Computed longitudinal speed of sound and shear modulus of crystals of space group P4/mmm that contain lead

This table holds calculated values, not measured ones: the longitudinal speed of sound and shear modulus of 17 crystals of space group P4/mmm that contain lead, obtained with MACE-MPA-0 in MACE 0.3.16.

| crystal | longitudinal speed of sound (km/s) | shear modulus (GPa) |
|---|---|---|
| CsPbBr2Cl | 2.74 | 8 |
| LaSnPb2 | 2.91 | 21 |
| CuPbTe2 | 2.93 | 16 |
| Pb2SeS | 3.19 | 23 |
| BaSr2PbO | 3.65 | 28 |
| CuPbS2 | 3.89 | 28 |
| TiTaPb2O6 | 5.22 | 70 |
| BaTa2PbO6 | 5.22 | 67 |
| HfSnPb2O6 | 5.28 | 79 |
| BaAl2PbO6 | 5.33 | 50 |
| ScPb2SbO6 | 5.52 | 79 |
| BaSn2PbO6 | 5.55 | 79 |
| SrAl2PbO6 | 5.65 | 59 |
| Nb3SnPb2O9 | 5.73 | 48 |
| CaAl2PbO6 | 5.94 | 61 |
| SrNb2PbO6 | 5.97 | 57 |
| Ba2Zr3PbO9 | 6.31 | 79 |

- Of all the crystals here, Ba2Zr3PbO9 has the highest longitudinal speed of sound (6.31 km/s), while CsPbBr2Cl has the lowest (2.74 km/s).
- A higher shear modulus usually goes with a higher longitudinal speed of sound here.
- Compare HfSnPb2O6 with SrNb2PbO6. Although HfSnPb2O6 has the higher shear modulus, 79 GPa against 57 GPa, its longitudinal speed of sound of 5.28 km/s is lower than that of SrNb2PbO6, 5.97 km/s.
- The 12 crystals that contain oxygen have a mean longitudinal speed of sound of 5.45 km/s, the others one of 3.13 km/s.